Table of band gap and mean nearest-neighbour distance for crystals of space group P6_3/mmc that contain selenium

Below are 8 crystals of space group P6_3/mmc that contain selenium. Their band gap and mean nearest-neighbour distance come from calculations with PBEsol in GPAW.

| crystal | band gap (eV) | mean nearest-neighbour distance (Å) |
|---|---|---|
| AlInSe3 | 0.000 | 2.553 |
| Zr2SeC | 0.000 | 2.428 |
| ZnSe | 0.000 | 2.409 |
| HgSe | 0.000 | 2.637 |
| KNbSe2 | 0.719 | 2.753 |
| PbSe | 0.993 | 2.952 |
| CsLiSe2 | 1.022 | 2.889 |
| Cs2Se | 1.974 | 3.582 |

In most cases, a larger mean nearest-neighbour distance goes with a larger band gap. There may be exceptions. An exception is PbSe. Its mean nearest-neighbour distance is larger than that of CsLiSe2, at 2.952 Å against 2.889 Å. Its band gap is smaller, though, at 0.993 eV against 1.022 eV.